Each of the 17 point defects in crystals that contain indium in this table has its distance to the site's neighbours and density of states near the Fermi level from a PBEsol calculation run in VASP.

```
crystal      crystal structure                      defect  mean distance to neighbours (Å)  DOS within 0.4 eV of the Fermi level (states/eV per atom)
Zr2InC                P6_3/mmc  Al-doped, cell of 32 atoms                            3.222                                                       0.34
Zr2InN                P6_3/mmc  Zn-doped, cell of 32 atoms                            3.158                                                       0.39
InAlSb2                     Cm  Si-doped, cell of 36 atoms                            3.154                                                       0.40
Ti2InC                P6_3/mmc                    12.5% Ag                            3.043                                                       0.46
Al2GaInSb4                P222                    16.7% Cd                            2.990                                                       0.38
In2Au3Pd6Bi             I4/mmm  Cd-doped, cell of 24 atoms                            2.939                                                       0.41
Nb3In                    Pm-3n  Cd-doped, cell of 32 atoms                            2.938                                                       1.30
Ti2InN                P6_3/mmc                      25% Zn                            2.914                                                       0.49
InAu3                     Pmmn                    12.5% Ga                            2.893                                                       0.30
SrAl2InAs                 P3m1  Pb-doped, cell of 30 atoms                            2.863                                                       0.35
InN                  rock salt  Se-doped, cell of 32 atoms                            2.570                                                       0.05
InCuTeS                    R3m  Pt-doped, cell of 28 atoms                            2.506                                                       0.31
GaInAsN                   P3m1   P-doped, cell of 32 atoms                            2.427                                                       0.11
YIn3N4                   Pm-3m   O-doped, cell of 32 atoms                            2.410                                                       0.05
Nb4InC3               P6_3/mmc                    12.5% Zr                            2.308                                                       0.26
Hf2InC                P6_3/mmc                    6.25% Ta                            2.182                                                       0.27
Al3InC3                  P-6m2                     8.33% N                            2.028                                                       0.23
```

Similar distances to the site's neighbours, 2.938 Å for Cd-doped Nb3In and 2.914 Å for Ti2InN with 25% Zn, go here with clearly different densities of states near the Fermi level, 1.30 states/eV per atom and 0.49 states/eV per atom. A larger distance to the site's neighbours generally goes with a higher density of states near the Fermi level here, although individual crystals may not follow it. Al-doped Zr2InC and Ti2InN with 25% Zn do not fit the pattern. The distance to the site's neighbours of Al-doped Zr2InC, 3.222 Å, is larger than that of Ti2InN with 25% Zn, 2.914 Å, but its density of states near the Fermi level is lower: 0.34 states/eV per atom versus 0.49 states/eV per atom. Zn-doped Zr2InN and Cd-doped Nb3In also go against the trend: Zn-doped Zr2InN has the larger distance to the site's neighbours, 3.158 Å against 2.938 Å, yet its density of states near the Fermi level is lower than that of Cd-doped Nb3In, 0.39 states/eV per atom against 1.30 states/eV per atom.